Below are 11 crystals of space group P6_3/mmc with their Young's modulus and Debye temperature, calculated with PBEsol using Quantum ESPRESSO.

```
crystal  Young's modulus (GPa)  elastic Debye temperature (K)
KHgAs                       43                         181.71
LiTaTe2                     91                         246.50
Pd                         136                         277.39
SrHCl                       64                         332.87
Ge                         112                         342.76
Cu                         162                         378.95
Hf2SN2                     208                         391.64
Li3As                       73                         460.46
GaInO3                     202                         497.98
LaAl3C3                    281                         706.37
CaMoN2                     397                         759.30
```

Of all entries, CaMoN2 has the highest Young's modulus (397 GPa) and KHgAs the lowest Young's modulus (43 GPa). Crystals with a higher Young's modulus tend to have a higher Debye temperature as well. Pd and Li3As are an exception. Pd has a higher Young's modulus than Li3As (136 GPa and 73 GPa), but a lower Debye temperature (277.39 K and 460.46 K).